# Computed minimum direct gap and effective electron mass for a set of crystals of three elements

Here we look at 12 crystals of three elements. Their minimum direct gap and effective electron mass, as listed below, are results of calculations with PW91, performed in GPAW 26.7.0. All structures had been relaxed beforehand, using PBE. The mean atomic mass is included for comparison. It is fixed by the formula and is not a computed result.

| crystal | mean atomic mass (u) | minimum direct gap (eV) | electron mass (mₑ) |
|---|---|---|---|
| ZnSnO3 (R3c) | 46.4 | 1.08 | 0.18 |
| HgPbS2 (P3m1) | 118.0 | 0.81 | 0.18 |
| Na4SeS (Amm2) | 33.8 | 1.36 | 0.23 |
| Na4BrCl3 (I4/mmm) | 34.8 | 4.73 | 0.38 |
| CdPbS2 (P3m1) | 95.9 | 1.91 | 0.42 |
| Si5SnC6 (P3m1) | 27.6 | 2.45 | 0.45 |
| Si2SnS6 (C2) | 40.8 | 1.53 | 0.49 |
| HfSnS4 (Pc) | 70.9 | 0.70 | 0.53 |
| CaCN2 (R-3m) | 20.0 | 4.37 | 0.62 |
| SnCO4 (Cc) | 32.5 | 1.81 | 0.66 |
| TiSiO4 (C2) | 23.3 | 3.55 | 2.25 |
| TiSiO4 (F-43m) | 23.3 | 4.09 | 3.77 |

Broadly speaking, the mean atomic mass decreases as the effective electron mass increases in this set, so that a larger effective electron mass generally means a lower mean atomic mass. The trend does not hold for HfSnS4 and Na4SeS. Although the effective electron mass of HfSnS4 is larger (0.53 mₑ compared with 0.23 mₑ), its mean atomic mass of 70.9 u is higher than the 33.8 u of Na4SeS. It is useful to divide the table into two groups. For the 4 crystals that contain silicon, the mean effective electron mass is 1.74 mₑ. For the other crystals it is 0.40 mₑ.